We calculated the mean nearest-neighbour distance and density of 13 crystals of space group I-4m2 with PBEsol, using CP2K, and collect the results here. The mean atomic mass is included for reference and follows from the formula, not from any calculation.

<table>
<tr><th>crystal</th><th>mean nearest-neighbour distance (Å)</th><th>density (g/cm³)</th><th>mean atomic mass (u)</th></tr>
<tr><td>ZrSiO4</td><td>1.8377</td><td>4.4</td><td>30.6</td></tr>
<tr><td>Ge5Sn</td><td>2.5434</td><td>5.1</td><td>80.3</td></tr>
<tr><td>Si4Sn</td><td>2.4298</td><td>3.3</td><td>46.2</td></tr>
<tr><td>Ga2In3P5</td><td>2.4669</td><td>4.5</td><td>63.9</td></tr>
<tr><td>SrTiNiAs2</td><td>2.6297</td><td>5.7</td><td>68.8</td></tr>
<tr><td>InGeBiTe4</td><td>2.9397</td><td>6.6</td><td>129.5</td></tr>
<tr><td>BaNiCuSb2</td><td>2.7937</td><td>7.2</td><td>100.6</td></tr>
<tr><td>BaNiCuP2</td><td>2.4941</td><td>5.8</td><td>64.3</td></tr>
<tr><td>Ga3SbAs2</td><td>2.5173</td><td>5.3</td><td>80.1</td></tr>
<tr><td>BaNiCuAs2</td><td>2.6053</td><td>6.8</td><td>81.9</td></tr>
<tr><td>GaGeBiS4</td><td>2.5727</td><td>5.2</td><td>68.5</td></tr>
<tr><td>Ga2InSb2P</td><td>2.5836</td><td>5.2</td><td>88.1</td></tr>
<tr><td>LaAgSO</td><td>2.5352</td><td>6.2</td><td>73.7</td></tr>
</table>

The mean nearest-neighbour distance spans from 1.8377 Å for ZrSiO4 to 2.9397 Å for InGeBiTe4. If you sort the crystals by mean nearest-neighbour distance, the mean atomic mass mostly increases along with it, though a few crystals break the pattern. One exception is SrTiNiAs2, with a mean nearest-neighbour distance of 2.6297 Å and a mean atomic mass of 68.8 u, compared with Ge5Sn, with a mean nearest-neighbour distance of 2.5434 Å and a mean atomic mass of 80.3 u. Its mean nearest-neighbour distance is larger, but its mean atomic mass is lower. Along BaNiCuP2 2.4941 Å, BaNiCuAs2 2.6053 Å, BaNiCuSb2 2.7937 Å, where one element moves down its group and the rest stays the same, the mean nearest-neighbour distance goes up at every step.